### Mean nearest-neighbour distance and density of crystals that contain hafnium

This table collects calculated mean nearest-neighbour distance and density for 10 crystals that contain hafnium, obtained with MACE-MPA-0 in MACE. The mean atomic mass is given by the composition and needs no calculation.

| crystal | structure | mean nearest-neighbour distance (Å) | mean atomic mass (u) | density (g/cm³) |
|---|---|---|---|---|
| HfTiSiSnO8 | Pmmm | 1.954 | 41.8 | 6.23 |
| HfZnO3 | R-3c | 1.978 | 58.4 | 8.04 |
| HfTiNbVO8 | Pmmm | 2.001 | 41.5 | 5.90 |
| ZrHf2SnO8 | I-42m | 2.050 | 57.9 | 8.30 |
| Hf3SnO8 | I2_12_12_1 | 2.065 | 65.2 | 7.61 |
| ZrHfZn2O6 | P4/mmm | 2.162 | 49.6 | 5.95 |
| HfNbN2 | C2/m | 2.234 | 74.9 | 11.08 |
| Zr2HfMoS8 | C2/m | 2.505 | 59.4 | 4.43 |
| ZrHfSiC | P4/mmm | 2.530 | 77.5 | 7.93 |
| HfPt | CsCl type | 2.887 | 186.8 | 16.74 |

- A higher mean atomic mass mostly goes with a larger mean nearest-neighbour distance in this table.
- Compared with ZrHfZn2O6, HfZnO3 goes against the tendency. Its mean atomic mass is higher (58.4 u against 49.6 u), but its mean nearest-neighbour distance is smaller (1.978 Å against 2.162 Å).
- Although HfZnO3 and Zr2HfMoS8 are close in mean atomic mass (58.4 u against 59.4 u), their mean nearest-neighbour distances are 1.978 Å and 2.505 Å.

Whether all of these crystals can be made is not shown by the calculations. Some exist only on paper.